**Calculated minimum direct gap and mean nearest-neighbour distance for crystals that contain lanthanum**

This table gathers calculated minimum direct gap and mean nearest-neighbour distance for 14 crystals that contain lanthanum. The calculations were done in SIESTA 5.4.2 with PW91. We list the mean atomic mass for reference. It is worked out from the formula, not from the calculations.

| crystal | structure | minimum direct gap (eV) | mean nearest-neighbour distance (Å) | mean atomic mass (u) |
|---|---|---|---|---|
| La2S3 | P-3m1 | 2.163 | 2.897 | 75 |
| LaClO | P4/nmm | 4.073 | 2.666 | 63 |
| La2BeAs2Te | P-6m2 | 1.566 | 2.587 | 94 |
| La2O3 | P-3m1 | 3.990 | 2.451 | 65 |
| LaOF | P4/nmm | 4.625 | 2.393 | 58 |
| LaYO3 | P3m1 | 4.415 | 2.335 | 55 |
| Ba2LaSbO6 | C2/m | 3.206 | 2.229 | 63 |
| KLaHf2O6 | P4/mmm | 3.637 | 2.226 | 63 |
| Ba2LaTaO6 | C2/m | 3.625 | 2.198 | 69 |
| Ba2LaTaO6 | R-3 | 3.701 | 2.197 | 69 |
| LaScO3 | I4/mcm | 3.307 | 2.159 | 46 |
| NaLaTi2O6 | P4/mmm | 2.181 | 2.100 | 35 |
| KLaTi2O6 | Amm2 | 2.319 | 2.081 | 37 |
| LaMg2TaO6 | R-3 | 4.266 | 2.064 | 46 |

La2S3 has the largest mean nearest-neighbour distance here, 2.897 Å, while LaMg2TaO6 has the smallest mean nearest-neighbour distance, 2.064 Å. Crystals with a larger mean nearest-neighbour distance mostly have a higher mean atomic mass as well. The tendency does not hold everywhere. Compare LaOF and Ba2LaTaO6 (R-3): the mean nearest-neighbour distance is 2.393 Å for LaOF and 2.197 Å for Ba2LaTaO6 (R-3), while the mean atomic mass is 58 u for LaOF and 69 u for Ba2LaTaO6 (R-3), so the mean atomic mass of LaOF is lower.